**Crystals of space group P3m1 compared by volume per atom and density**

The volume per atom and density of 9 crystals of space group P3m1 were calculated with PET-OMat-S+D3(BJ), using UPET 0.3.1, and are collected in the table. The mean atomic mass column is obtained from the formula, not from the calculations.

| crystal | volume per atom (Å³) | density (g/cm³) | mean atomic mass (u) |
|---|---|---|---|
| W2TeSe3 | 21.047 | 9.628 | 122.03 |
| Mo2TeS3 | 18.909 | 6.084 | 69.28 |
| Ga4Se3S | 23.752 | 4.788 | 68.48 |
| AlGa2As3 | 22.884 | 4.731 | 65.20 |
| GdYO3 | 13.785 | 7.087 | 58.83 |
| Zn2CdO3 | 13.491 | 5.973 | 48.53 |
| AlGa2P3 | 20.222 | 3.549 | 43.23 |
| Al2GaInN4 | 11.932 | 5.124 | 36.82 |
| AlGa2N3 | 11.135 | 5.181 | 34.74 |

There is a general tendency for the volume per atom to increase with the mean atomic mass. The tendency does not hold for W2TeSe3 and Ga4Se3S. Although W2TeSe3 has the higher mean atomic mass of the two (122.03 u, 68.48 u), its volume per atom of 21.047 Å³ is smaller than the 23.752 Å³ of Ga4Se3S. Likewise, Mo2TeS3 and AlGa2As3 do not follow the pattern. Mo2TeS3 has the higher mean atomic mass, 69.28 u against 65.20 u. Its volume per atom, however, is smaller than the one obtained for AlGa2As3: 18.909 Å³ compared with 22.884 Å³. Ga4Se3S has the largest volume per atom in the table (23.752 Å³) and AlGa2N3 the smallest (11.135 Å³). The volume per atom increases steadily down the group in AlGa2N3 11.135 Å³, AlGa2P3 20.222 Å³, AlGa2As3 22.884 Å³.